The density, volume per atom and formation energy below were calculated for 10 crystals that contain gallium with MACE-MPA-0+D3(BJ), using MACE. The mean atomic mass is not a calculated result but follows from the formula.

```
crystal       structure  density (g/cm³)  mean atomic mass (u)  volume per atom (Å³)  formation energy (eV/atom)
GaB3P2N2           Pmm2              2.9                  24.0                 13.63                       -0.05
Ga2In3As3P2         R3m              5.1                  77.1                 25.30                       -0.21
Al6Ga2Te3Se5         Pm              4.2                  67.4                 26.58                       -0.51
Ga5InN6              R3              6.3                  45.6                 12.01                       -0.52
Ga2SeS             P3m1              4.4                  62.6                 23.38                       -0.66
Al3GaIn2N6           Cm              5.3                  38.7                 12.13                       -0.85
Ga3AlN4              Cm              5.4                  36.5                 11.18                       -0.86
GaAlN2               Cm              4.7                  31.2                 10.94                       -1.09
ScGa3O6              R3              5.7                  35.0                 10.28                       -2.47
Y2GaInO6             R3              5.8                  45.8                 13.02                       -2.78
```

Crystals with a larger volume per atom mostly have a higher formation energy as well. Y2GaInO6 goes against this: its volume per atom is larger than that of Ga3AlN4 (13.02 Å³ against 11.18 Å³), yet its formation energy is lower (-2.78 eV/atom against -0.86 eV/atom). Al6Ga2Te3Se5 and GaB3P2N2 are another exception: Al6Ga2Te3Se5 has the larger volume per atom (26.58 Å³ against 13.63 Å³), but its formation energy is lower (-0.51 eV/atom against -0.05 eV/atom).